For 9 crystals of space group P3m1, the elastic constant C12, volume per atom, shear modulus and formation energy were calculated with MACE-MPA-0, using MACE, and are collected in the table that follows.

```
crystal	C12 (GPa)	volume per atom (Å³)	shear modulus (GPa)	formation energy (eV/atom)
CdHgSeS	35.4	28.6	13.7	-0.394
Mg2Zn3CdSe6	39.0	25.9	19.6	-0.874
TiTa3Nb4C4	160.7	13.9	92.4	-0.585
Mn2HgS3	33.1	24.0	11.3	-0.396
AlIn5Ni3	51.5	19.5	33.4	-0.153
TiTa2VC2	129.5	13.0	76.6	-0.590
BaCd2SbP	32.5	29.7	20.9	-0.542
Ge7Sn	45.8	24.9	34.9	0.028
Ti4WMo3C4N4	200.5	10.2	76.0	-0.625
```

A general tendency may be observed here: the higher the elastic constant C12, the higher, as a rule, the shear modulus. Consider, as a counterexample, CdHgSeS and BaCd2SbP. The elastic constant C12 is 35.4 GPa for CdHgSeS and 32.5 GPa for BaCd2SbP, whereas the shear modulus is 13.7 GPa and 20.9 GPa, so the shear modulus of CdHgSeS is lower despite its higher elastic constant C12.